# Crystals of three elements and their density and band gap

The table below lists the density and band gap of 10 crystals of three elements, all calculated at the rSCAN level with VASP.

| crystal | structure | density (g/cm³) | band gap (eV) |
|---|---|---|---|
| BaSrPt10 | P6/mmm | 15.778 | 0.00 |
| InAuPd | half-Heusler | 11.106 | 0.00 |
| EuNiGe3 | I4mm | 7.767 | 0.00 |
| NiAsSe | P2_13 | 7.091 | 0.00 |
| Al5CuRu2 | Pmm2 | 6.048 | 0.00 |
| B2SbAs | P-4m2 | 5.716 | 0.97 |
| Sc2TeO2 | I4/mmm | 5.104 | 0.32 |
| Sc3GaN4 | Pmmm | 4.937 | 0.89 |
| GaAlSb2 | P-4m2 | 4.833 | 0.70 |
| GaAlP2 | Pmc2_1 | 3.237 | 1.70 |

On the whole, crystals with a higher density have a smaller band gap, though the tendency is not without exceptions. Compare B2SbAs with GaAlSb2. With 5.716 g/cm³ against 4.833 g/cm³, B2SbAs has a higher density, yet its band gap of 0.97 eV is larger than the 0.70 eV of GaAlSb2. For the other crystals the mean density is 8.373 g/cm³, while for the 3 that contain gallium it is 4.336 g/cm³. The density ranges from 3.237 g/cm³ for GaAlP2 to 15.778 g/cm³ for BaSrPt10.